For 9 crystals that contain rhodium, the table gives the bulk modulus, elastic constant C44, density and shear modulus that PET-OMat-S calculations in UPET 0.3.1 yield.

| crystal | structure | bulk modulus (GPa) | C44 (GPa) | density (g/cm³) | shear modulus (GPa) |
|---|---|---|---|---|---|
| CuRhAs | P-62m | 145 | 4.70 | 9.101 | 14.68 |
| Co4Rh | R-3m | 176 | 87.27 | 9.602 | 102.99 |
| Al4Pt3Rh | R3 | 183 | 74.79 | 11.330 | 74.42 |
| Al6Ni2PtRh3 | P4mm | 177 | 102.57 | 8.179 | 69.86 |
| Al2NiRh | Heusler | 171 | 103.68 | 6.938 | 38.49 |
| NiRhRu | I4mm | 241 | 166.78 | 11.226 | 130.64 |
| Ni2RhRu | P3m1 | 228 | 73.22 | 10.599 | 92.91 |
| Ni4Rh | R-3m | 209 | 91.75 | 9.646 | 101.74 |
| Ag3Rh | P-6m2 | 117 | 27.19 | 10.610 | 39.15 |

Of all entries, NiRhRu has the highest bulk modulus, at 241 GPa, and Ag3Rh the lowest bulk modulus, at 117 GPa. Crystals with a higher bulk modulus mostly have a higher shear modulus as well. The tendency does not hold for Al4Pt3Rh and Co4Rh. Although Al4Pt3Rh has a higher bulk modulus (183 GPa against 176 GPa), its shear modulus is lower than that of Co4Rh (74.42 GPa against 102.99 GPa). Splitting the table, we find a mean bulk modulus of 205 GPa for the 5 crystals that contain nickel and of 155 GPa for all others.